## Table of gap between filled and empty levels and substitution energy for point defects in crystals that contain silicon

Listed here are 8 point defects in crystals that contain silicon together with their gap between filled and empty levels and substitution energy. All values were obtained from HSE06 calculations carried out in VASP.

\begin{tabular}{lrrrr}
\hline
crystal & crystal structure & defect & gap between filled and empty levels (eV) & substitution energy (eV) \\
\hline
SiO2 & P4\_2/mnm & Pt-doped, cell of 48 atoms & 5.04 & 7.81 \\
Ni2SiO4 & spinel & Cu-doped, cell of 28 atoms & 2.75 & 2.12 \\
CdCuAgSiTe4 & I-4 & Au-doped, cell of 40 atoms & 0.00 & 1.30 \\
BaSi2 & Pnma & Au-doped, cell of 48 atoms & 0.61 & 0.92 \\
MgSiN2 & Pna2\_1 & F-doped, cell of 32 atoms & 3.92 & 1.22 \\
Si3N4 & P6\_3/m & Ir-doped, cell of 42 atoms & 1.76 & 7.80 \\
SiB3 & Imma & S-doped, cell of 32 atoms & 1.29 & -0.31 \\
MgSiO3 & Pnma & Se-doped, cell of 40 atoms & 5.46 & 8.61 \\
\hline
\end{tabular}

Among these crystals, Se-doped MgSiO3 shows the highest substitution energy (8.61 eV), while S-doped SiB3 shows the lowest (−0.31 eV). In most cases, a crystal with a larger gap between filled and empty levels than another also has the higher substitution energy of the two. The tendency does not hold for F-doped MgSiN2 and Ir-doped Si3N4: F-doped MgSiN2 has the larger gap between filled and empty levels of the two, 3.92 eV against 1.76 eV, but its substitution energy, 1.22 eV, is lower than that of Ir-doped Si3N4, 7.80 eV. Separating the 3 crystals that contain oxygen from the rest gives mean substitution energy values of 6.18 eV and 2.19 eV respectively.

All defects considered are neutral. Their energies are given for atoms exchanged with the pure elements.